# Crystals of three elements: maximum zone-centre phonon frequency without LO shift and effective electron mass

We calculated maximum zone-centre phonon frequency without LO shift and effective electron mass for 20 crystals of three elements with PBE. GPAW 26.7.0 was used for all runs. The results are listed below.

```
crystal      structure  max. phonon at Γ, no LO shift (cm⁻¹)  electron mass (mₑ)
MgSnN2           P-4m2                                574.73                0.11
MgTiO3            C2/m                                821.55                3.00
MgZnO2          Pmn2_1                                531.01                0.28
ZrCoSb    half-Heusler                                229.45                1.75
Ba2TeO            P3m1                                313.66                0.35
Al2TlP3          I-4m2                                412.78                0.12
B2PN              P3m1                                955.05                0.42
LiGaS2            P3m1                                452.36                0.19
Y2MgTe4          P-6m2                                237.27                1.04
Hg2As3I           C2/c                                247.92                0.14
ZnHgS2            P3m1                                309.22                0.07
RbInTe2         I4/mcm                                176.40                0.32
ZnSiN2             R3m                                986.18                0.21
SrMgBr4           R-3m                                251.78                0.31
Mg2PbSe3         P-3m1                                285.86                0.27
CaY2Se4         spinel                                213.12                0.51
YAlO3             P3m1                                756.75                0.39
CaLu2S4         spinel                                327.47                0.50
MnCdTe2           P3m1                                177.27                1.14
Ga2CS              R3m                                618.13                0.32
```

MgTiO3 and ZnHgS2 mark the two ends of the effective electron mass range. The value is 3.00 mₑ for MgTiO3 and 0.07 mₑ for ZnHgS2. For these crystals, the effective electron mass and the maximum zone-centre phonon frequency without LO shift appear unrelated.